Results for crystals of two elements: elastic constant C11, bulk modulus and shear modulus

The elastic constant C11, bulk modulus and shear modulus in the following table are calculated values. They were obtained with bond-order in LAMMPS 22 Jul 2025 for 7 crystals of two elements.

| crystal | structure | C11 (GPa) | bulk modulus (GPa) | shear modulus (GPa) |
|---|---|---|---|---|
| CdSe | zinc blende | 70.6 | 52.53 | 18.5 |
| GaAs | wurtzite | 132.2 | 75.19 | 40.9 |
| CdTe | zinc blende | 52.0 | 36.97 | 15.8 |
| ZnTe | zinc blende | 78.3 | 58.33 | 21.0 |
| ZnTe | wurtzite | 87.9 | 58.80 | 21.5 |
| CdTe | wurtzite | 59.4 | 37.01 | 15.8 |
| GaAs | zinc blende | 118.2 | 75.24 | 40.8 |

If you compare the elastic constant C11 and the bulk modulus column, you will see that a higher elastic constant C11 mostly goes with a higher bulk modulus. GaAs (wurtzite) and GaAs (zinc blende) go against this tendency. The elastic constant C11 is 132.2 GPa for GaAs (wurtzite) and 118.2 GPa for GaAs (zinc blende), so it is higher for GaAs (wurtzite), but the bulk modulus of GaAs (wurtzite) is lower: 75.19 GPa compared with 75.24 GPa. On average, the bulk modulus is 42.17 GPa for the 3 crystals that contain cadmium. For the remaining crystals it is 66.89 GPa.